**Computed static permittivity, band gap and electronic permittivity of crystals of space group P4/nmm**

For 7 crystals of space group P4/nmm we computed the static permittivity, band gap and electronic permittivity at the LDA level in Quantum ESPRESSO. The results are given in the following table.

| crystal | static relative permittivity | band gap (eV) | electronic relative permittivity |
|---|---|---|---|
| LiHO | 10 | 4.23 | 2.470 |
| CaClF | 9 | 5.33 | 3.255 |
| YClO | 15 | 4.70 | 4.506 |
| LaClO | 14 | 3.85 | 4.536 |
| BaLiTeF | 10 | 2.48 | 4.964 |
| BaHI | 9 | 2.25 | 5.007 |
| BaAgTeF | 13 | 1.56 | 6.874 |

For the band gap, the range runs from 1.56 eV for BaAgTeF up to 5.33 eV for CaClF. On the whole, the band gap goes down as the electronic permittivity goes up: where the electronic permittivity is higher, the band gap is mostly smaller. The trend does not hold for CaClF and LiHO. The electronic permittivity is 3.255 for CaClF and 2.470 for LiHO, while the band gap is 5.33 eV for CaClF, which is larger than the 4.23 eV of LiHO. If we take only the 3 crystals that contain barium, the mean band gap is 2.10 eV. For the rest it is 4.53 eV.

The band gaps from LDA are generally on the small side compared with measurements.